Using GPAW with HSE06@PBE, we obtained the band gaps of 7 crystals of space group Cmm2, listed below. All structures had been relaxed with rev-vdW-DF2 before these calculations. The mean atomic mass comes from the formula alone and needs no calculation.

```
crystal  mean atomic mass (u)  band gap (eV)
CdPb5S6                111.73          0.622
CdSn5S6                 74.86          0.511
Ga7InN8                 44.68          2.045
InBN2                   38.41          1.006
Mg5CdS6                 35.52          1.199
InB7N8                  18.91          3.884
AlBN2                   16.45          3.511
```

In this set, the band gap spans 0.511 eV (CdSn5S6) to 3.884 eV (InB7N8). Crystals with a larger band gap tend to have a lower mean atomic mass. For CdPb5S6 and CdSn5S6 the pattern is reversed: CdPb5S6 leads in band gap (0.622 eV against 0.511 eV), yet its mean atomic mass is higher (111.73 u against 74.86 u).